The table contains 13 crystals that contain phosphorus. For each crystal it shows the volume per atom and formation energy, calculated with PBE+U in VASP 6.6.1.

```
crystal     structure  volume per atom (Å³)  formation energy (eV/atom)
Eu5Bi2P2         Cmce                 32.03                      -0.933
Gd4Cu5P7        I-42m                 17.35                      -0.799
RbFePO4          P2_1                 16.30                      -2.444
Na2NiP2O7        C2/c                 13.43                      -2.421
Mn3SnP4O16         Pm                 12.67                      -2.459
GdCo8P5          Pmmn                 12.08                      -0.722
NaMnP2O7          P-1                 12.06                      -2.542
LiCrP2O7         P2_1                 12.01                      -2.685
Mn3P2O10       P2_1/c                 11.85                      -2.265
Na3VP2O8         C2/c                 11.84                      -2.657
Ni2P3O10       P2_1/m                 11.72                      -2.214
FeNi2P2O8      P2_1/c                 11.44                      -2.179
Ni3P2O8        P2_1/c                 11.01                      -2.131
```

There is no clear trend linking the volume per atom to the formation energy in this set of crystals. Eu5Bi2P2 has the largest volume per atom, 32.03 Å³. Ni3P2O8 has the smallest, 11.01 Å³.